**Calculated maximum atomic spin moment and maximum gap near the Fermi level of point defects in crystals that contain niobium**

The following 8 point defects in crystals that contain niobium are shown with maximum atomic spin moment and maximum gap near the Fermi level. The calculations used PBE and were run in CP2K. The crystal structures used here were relaxed beforehand with PBEsol.

| crystal | crystal structure | defect | max. spin moment of an atom (μB) | max. gap near the Fermi level (eV) |
|---|---|---|---|---|
| Sc2TaNbO8 | P2 | Cd-doped, cell of 24 atoms | 0.20 | 3.54 |
| TaNbAl2O8 | Cm | Cd-doped, cell of 36 atoms | 0.35 | 3.11 |
| NbNO | P2_1/c | 12.5% C | 0.42 | 0.90 |
| ScNb2InO8 | P2 | F interstitial, cell of 25 atoms | 0.57 | 1.58 |
| TaNbO5 | Pm | 10% N | 0.67 | 0.26 |
| SrLi2Nb2O7 | Cmcm | N-doped, cell of 24 atoms | 0.71 | 0.60 |
| NaLiNb2O6 | R3 | 8.33% N | 0.83 | 1.48 |
| Nb2Ag2N3F3 | C2 | 25% Co | 1.98 | 0.42 |

Most pairs of crystals follow one pattern. The one with the larger maximum atomic spin moment has the smaller maximum gap near the Fermi level. Compare NaLiNb2O6 with 8.33% N and TaNbO5 with 10% N. The maximum atomic spin moment is larger for NaLiNb2O6 with 8.33% N (0.83 μB) than for TaNbO5 with 10% N (0.67 μB). The maximum gap near the Fermi level is larger for NaLiNb2O6 with 8.33% N (1.48 eV) than for TaNbO5 with 10% N (0.26 eV).